Volume per atom, Young's modulus and Debye temperature of crystals that contain nitrogen

I calculated the volume per atom, Young's modulus and Debye temperature of 15 crystals that contain nitrogen with MACE-MPA-0, using MACE, and collected the results in the table below.

| crystal | structure | volume per atom (Å³) | Young's modulus (GPa) | elastic Debye temperature (K) |
|---|---|---|---|---|
| Hf2SN | Pmm2 | 14.75 | 224 | 374.2 |
| AlGaIn4N6 | Cm | 14.25 | 164 | 438.9 |
| Y4Sc2AlInN8 | P1 | 13.27 | 238 | 585.2 |
| YScN2 | P4/nmm | 13.27 | 326 | 720.0 |
| ScAlGa6In4N12 | Cm | 13.18 | 158 | 454.5 |
| Zn3WN4 | P2_1 | 12.95 | 101 | 332.5 |
| Mg2SiSnN4 | Ama2 | 12.68 | 184 | 593.7 |
| Zr2MoN3 | Immm | 11.62 | 218 | 479.8 |
| Sc4AlN5 | I4/m | 10.90 | 366 | 886.8 |
| NbVCN | Pm | 10.28 | 290 | 609.9 |
| TaMo3N4 | P-3m1 | 10.20 | 491 | 643.9 |
| Ti2NbN3 | Cmcm | 10.00 | 337 | 696.9 |
| AlN | P6_3/mmc | 9.88 | 315 | 927.8 |
| YAl5N6 | C2/m | 9.58 | 344 | 867.7 |
| GaB2AsN4 | Pm | 9.17 | 188 | 598.2 |

Of all the crystals here, AlN has the highest Debye temperature (927.8 K) and Zn3WN4 the lowest Debye temperature (332.5 K). I see a tendency for crystals with a higher Young's modulus to have a higher Debye temperature too, with some exceptions. TaMo3N4 has a higher Young's modulus than AlN (491 GPa against 315 GPa), yet its Debye temperature is lower (643.9 K against 927.8 K).